**Calculated layer spacing and work function for sheets that contain nickel**

For 11 sheets that contain nickel I calculated the layer spacing and work function with rev-vdW-DF2 in VASP. The results are in the table that follows.

| crystal | form | layer spacing (Å) | work function (eV) |
|---|---|---|---|
| CoNiBr4 | 2 layers | 6.0895 | 6.03 |
| FeNiCl4 | 2 layers | 5.7801 | 5.87 |
| NiSBr | 2 layers | 7.7308 | 5.62 |
| FeNi2Br6 | 2 layers | 6.1495 | 5.52 |
| MnNiP2S6 | 2 layers | 6.3790 | 5.37 |
| NiI2 | 3 layers | 6.5392 | 5.27 |
| NiSnP2Se6 | 2 layers | 6.6199 | 5.11 |
| CoNiI4 | 2 layers | 6.4374 | 4.99 |
| Ni2SbTe2 | 2 layers | 7.9283 | 4.89 |
| Ga2NiS4 | 2 layers | 12.0225 | 4.55 |
| NiSb2Te4 | 2 layers | 13.4069 | 4.40 |

Of all entries, CoNiBr4 shows the largest work function (6.03 eV), while NiSb2Te4 shows the smallest work function (4.40 eV). The data show an inverse link between layer spacing and work function, although some crystals may not follow it.

One exception is NiSBr: its layer spacing is larger than that of CoNiI4 (7.7308 Å against 6.4374 Å), yet its work function is larger (5.62 eV against 4.99 eV). Taking only the 3 crystals that contain bromine, I get a mean work function of 5.72 eV, compared with 5.06 eV for all other entries.